# Crystals of space group I-42m: density and minimum optical phonon frequency from calculations

What you see in the table are the density and minimum optical phonon frequency of 9 crystals of space group I-42m, calculated with SevenNet-0 using SevenNet 0.13.0.

```
crystal     density (g/cm³)  min. optical phonon at Γ (cm⁻¹)
Zn2InAgS4              4.42                               64
NaLaTi2O6              4.98                             −104
KLaTi2O6               5.05                             −146
Zn2InAgSe4             5.29                               41
NaGdTi2O6              5.42                             −133
BaCaRu2O6              6.23                              −99
ZrHf2TiSe8             6.70                               32
Cu2HgSnO4              7.42                              −54
ZrHf2SnO8              8.27                              −43
```

The density is highest for ZrHf2SnO8 (8.27 g/cm³) and lowest for Zn2InAgS4 (4.42 g/cm³). In this table there is no clear connection between the density and the minimum optical phonon frequency.

A quick reading rule for phonon tables like this one is that negative means imaginary. An imaginary frequency, in turn, means the structure is not stable in the form we gave it.